## Films with (110) faces: mean nearest-neighbour distance and surface energy

The table lists 12 films with (110) faces with their mean nearest-neighbour distance and surface energy. All values were calculated with PET-OMAD-S in UPET.

| crystal | crystal structure | film | mean nearest-neighbour distance (Å) | surface energy (J/m²) |
|---|---|---|---|---|
| CsCl(110) | CsCl type | 17.3 Å | 3.4838 | 0.16 |
| MgTe(110) | rock salt | 4.2 Å | 2.7227 | 0.37 |
| GaCuSe2(110) | I-42d | 7.8 Å | 2.3496 | 0.39 |
| NaBi(110) | P4/mmm | 7.2 Å | 3.3494 | 0.43 |
| InP(110) | zinc blende | 10.5 Å | 2.5272 | 0.70 |
| ScPO4(110) | I4_1/amd | 7.1 Å | 1.6471 | 0.89 |
| YInN2(110) | P4/mmm | 4.8 Å | 2.2678 | 0.90 |
| ZrTi2N2O(110) | I4mm | 10.9 Å | 2.0966 | 1.03 |
| Mg2C(110) | antifluorite | 11.5 Å | 2.2902 | 1.39 |
| InN(110) | zinc blende | 7.1 Å | 2.1050 | 1.44 |
| MgO(110) | rock salt | 15.0 Å | 2.0680 | 2.30 |
| YN(110) | rock salt | 8.6 Å | 2.3106 | 2.45 |

YN(110) has the highest surface energy, with 2.45 J/m². CsCl(110) has the lowest, with 0.16 J/m². As a rule, a larger mean nearest-neighbour distance comes with a lower surface energy. The trend is clear but not strict. YN(110) and ScPO4(110) go against this tendency. YN(110) has the larger mean nearest-neighbour distance of the two (2.3106 Å against 1.6471 Å). Yet its surface energy is higher (2.45 J/m² against 0.89 J/m²). ZrTi2N2O(110) and MgO(110) agree closely in mean nearest-neighbour distance, with 2.0966 Å and 2.0680 Å. They differ clearly in surface energy, with 1.03 J/m² and 2.30 J/m².